For 10 crystals of three elements we give the minimum optical phonon frequency and volume per atom. All values were computed with LDA using CP2K.

| crystal | structure | min. optical phonon at Γ (cm⁻¹) | volume per atom (Å³) |
|---|---|---|---|
| Cd3SiTe | Pmmm | 15.44 | 24.0 |
| HgZnTe2 | P-4m2 | 32.01 | 30.5 |
| ScAl3C3 | P6_3/mmc | 40.04 | 11.1 |
| Si6SnC | R3m | 104.23 | 18.1 |
| MoSeS | P-6m2 | 32.25 | 18.2 |
| CdSiS2 | P-6m2 | 41.22 | 20.8 |
| GeBi2Te4 | I-4m2 | −85.44 | 32.1 |
| Al2GaN3 | Immm | 195.09 | 8.5 |
| ScInO3 | P6_3/mmc | 69.41 | 12.5 |
| InTlN2 | Cm | 55.14 | 16.2 |

The highest minimum optical phonon frequency belongs to Al2GaN3 (195.09 cm⁻¹) and the lowest to GeBi2Te4 (−85.44 cm⁻¹). The volume per atom tends to fall as the minimum optical phonon frequency rises. Compare Si6SnC with ScAl3C3: the minimum optical phonon frequency is 104.23 cm⁻¹ and 40.04 cm⁻¹ respectively, so Si6SnC has the higher minimum optical phonon frequency, yet its volume per atom is larger (18.1 Å³ against 11.1 Å³). For the 3 crystals that contain tellurium, the mean minimum optical phonon frequency is −12.66 cm⁻¹. The remaining crystals give 76.77 cm⁻¹. A similar minimum optical phonon frequency need not mean a similar volume per atom: HgZnTe2 and MoSeS have minimum optical phonon frequencies of 32.01 cm⁻¹ and 32.25 cm⁻¹ but volumes per atom of 30.5 Å³ and 18.2 Å³.

A negative frequency in the table stands for an imaginary phonon mode, so the structure is not stable in the form considered.